Calculations with rMS-RPBEl in VASP 6.6.1 give the band gaps shown here. The set holds 6 crystals that contain gallium. The structures were relaxed beforehand with r2SCAN, a different method. One column is different. The mean atomic mass comes from the formula, not from the calculations.

| crystal | mean atomic mass (u) | band gap (eV) |
|---|---|---|
| Ga4InAs4N | 71 | 0.00 |
| AlGa4N5 | 38 | 2.13 |
| AlGa4Sb5 | 91 | 0.26 |
| AlGa4P5 | 46 | 1.82 |
| AlGa4As4N | 62 | 0.00 |
| AlGa4As5 | 68 | 0.88 |

As a rule, a larger band gap goes with a lower mean atomic mass. Some crystals may not follow it. AlGa4Sb5 goes against this. Its band gap is larger than that of AlGa4As4N, 0.26 eV against 0.00 eV. Yet its mean atomic mass is higher: 91 u against 62 u. Of the crystals listed, 3 contain arsenic. On average their band gap is 0.29 eV, against 1.40 eV for the rest.